**Calculation of densities of states near the Fermi level for crystals of space group P3m1**

Below, 14 crystals of space group P3m1 are listed together with their densities of states near the Fermi level, which were obtained from WC calculations in GPAW 26.7.0. Before the values were calculated, the structures were relaxed with r2SCAN. It should be kept in mind that the mean atomic mass is given by the formula alone.

```
crystal,DOS within 0.2 eV of the Fermi level (states/eV per atom),mean atomic mass (u)
HfTaNb2C2,0.68,94.88
CoNi3SiGe,0.58,55.95
CuPt,0.55,129.31
ZrMo2CN2,0.51,53.86
InCu2Pd2SnBi2,0.36,123.93
NbWSi2C4,0.36,47.62
VWSi2C4,0.34,42.37
TaWSi2C4,0.31,58.63
Ge2Pb5C3,0.29,121.73
GePb3C2,0.23,119.71
Si3GeSn2,0.23,65.72
Cd3TeSeS,0.21,95.98
Si5Ge2C3,0.18,32.17
InB2SbP2,0.13,53.36
```

Across these crystals, the mean atomic mass gives no clear indication of the density of states near the Fermi level. The density of states near the Fermi level does not change in one direction along the series VWSi2C4 0.34 states/eV per atom, NbWSi2C4 0.36 states/eV per atom, TaWSi2C4 0.31 states/eV per atom, in which a single element is replaced by the next one down its group. Although HfTaNb2C2 and Cd3TeSeS have almost equal mean atomic masses (94.88 u and 95.98 u), their densities of states near the Fermi level are clearly different, at 0.68 states/eV per atom and 0.21 states/eV per atom. The density of states near the Fermi level ranges from 0.13 states/eV per atom for InB2SbP2 to 0.68 states/eV per atom for HfTaNb2C2.